Calculated with PET-OMat-S+D3(BJ) in UPET, the maximum shift of a host atom and defect formation energy of 6 point defects in crystals that contain selenium are collected in the table below.

```
crystal   crystal structure                                             defect  max. shift of a host atom (Å)  defect formation energy (eV)
In2SeS                  R3m                       Se vacancy, cell of 27 atoms                           0.39                           2.0
GaInSeS               P-6m2                  Ga interstitial, cell of 33 atoms                           0.23                           0.9
In4Se3S                P3m1                  Li interstitial, cell of 33 atoms                           0.22                          -1.2
W2TeSe3                P3m1  Se-on-W antisite (next to 6 Se), cell of 24 atoms                           0.17                           3.9
WSeS                  P-6m2         W vacancy (next to 6 Se), cell of 23 atoms                           0.06                           4.4
Sr3Te2Se              P-6m2                       Se vacancy, cell of 23 atoms                           0.03                           4.8
```

Where the maximum shift of a host atom is larger, the defect formation energy is usually lower. The Se vacancy in In2SeS and the Li interstitial in In4Se3S run against this tendency: the Se vacancy in In2SeS has the larger maximum shift of a host atom (0.39 Å against 0.22 Å), yet its defect formation energy is higher, 2.0 eV against -1.2 eV. Of the crystals listed, 3 contain indium. Their mean maximum shift of a host atom is 0.28 Å, while that of the others is 0.09 Å. All defects are neutral, with energies given for atoms exchanged with the pure elements.